### Films with (11-20) faces compared by surface energy, work function and density of states near the Fermi level

For 14 films with (11-20) faces we calculated the surface energy, work function and density of states near the Fermi level with r2SCAN, using VASP. The results are collected in the table below.

| crystal | crystal structure | film | surface energy (J/m²) | work function (eV) | DOS within 0.2 eV of the Fermi level (states/eV per atom) |
|---|---|---|---|---|---|
| ZnBe6Ni(11-20) | R-3m | 9.2 Å | 1.8 | 5.07 | 0.27 |
| Al3CuPt(11-20) | P3m1 | 6.3 Å | 1.4 | 4.68 | 0.31 |
| ZrTa2C3(11-20) | P-3m1 | 9.6 Å | 3.4 | 3.61 | 0.33 |
| AgSnBi(11-20) | R-3m | 9.0 Å | 0.5 | 4.47 | 0.42 |
| Ag3Pd(11-20) | P-6m2 | 7.0 Å | 1.2 | 4.30 | 0.43 |
| Zr2CN(11-20) | R-3m | 6.5 Å | 3.1 | 3.12 | 0.49 |
| TiNbC2(11-20) | R-3m | 4.6 Å | 3.7 | 3.90 | 0.52 |
| Sc4GaPt3(11-20) | R-3m | 6.9 Å | 1.3 | 3.71 | 0.61 |
| Ti2GaC(11-20) | P6_3/mmc | 7.6 Å | 2.5 | 3.08 | 0.73 |
| ScTe(11-20) | NiAs type | 14.1 Å | 0.8 | 3.36 | 0.74 |
| ThAl2(11-20) | P6/mmm | 6.6 Å | 1.6 | 4.12 | 0.93 |
| CuIr(11-20) | R-3m | 6.7 Å | 2.5 | 4.70 | 1.27 |
| ZrTi2(11-20) | P-6m2 | 4.7 Å | 1.8 | 3.45 | 1.35 |
| PtRu(11-20) | WC type | 4.1 Å | 2.5 | 5.14 | 1.67 |

Of the crystals listed, PtRu(11-20) has the largest work function (5.14 eV) and Ti2GaC(11-20) has the smallest work function (3.08 eV). In this table, surface energy and work function show no clear relation to each other.